The lattice parameter c and formation energy of crystals of the CdI2 type

The following table holds the lattice parameter c and formation energy of 8 crystals of the CdI2 type. Each value was obtained from a PBEsol calculation in VASP.

| crystal | c (Å) | formation energy (eV/atom) |
|---|---|---|
| Mg2Co | 6.748 | 0.2838 |
| PdTe2 | 5.086 | −0.3695 |
| NiTe2 | 5.151 | −0.2665 |
| Ta2C | 4.924 | −0.6549 |
| W2C | 4.637 | −0.0125 |
| LaGe2 | 4.236 | −0.7049 |
| CoIr2 | 6.349 | 0.0362 |
| PtTe2 | 5.144 | −0.4153 |

- Of all crystals in the table, Mg2Co has the highest formation energy, at 0.2838 eV/atom. The lowest formation energy belongs to LaGe2, at −0.7049 eV/atom.
- As a rule, a larger lattice parameter c goes with a higher formation energy, though the rule need not hold for every pair.
- One exception is PtTe2. Its lattice parameter c of 5.144 Å exceeds the 4.637 Å of W2C, but its formation energy (−0.4153 eV/atom) is lower than that of W2C (−0.0125 eV/atom).
- The formation energy falls steadily in the series NiTe2 −0.2665 eV/atom, PdTe2 −0.3695 eV/atom, PtTe2 −0.4153 eV/atom, in which one element descends its group.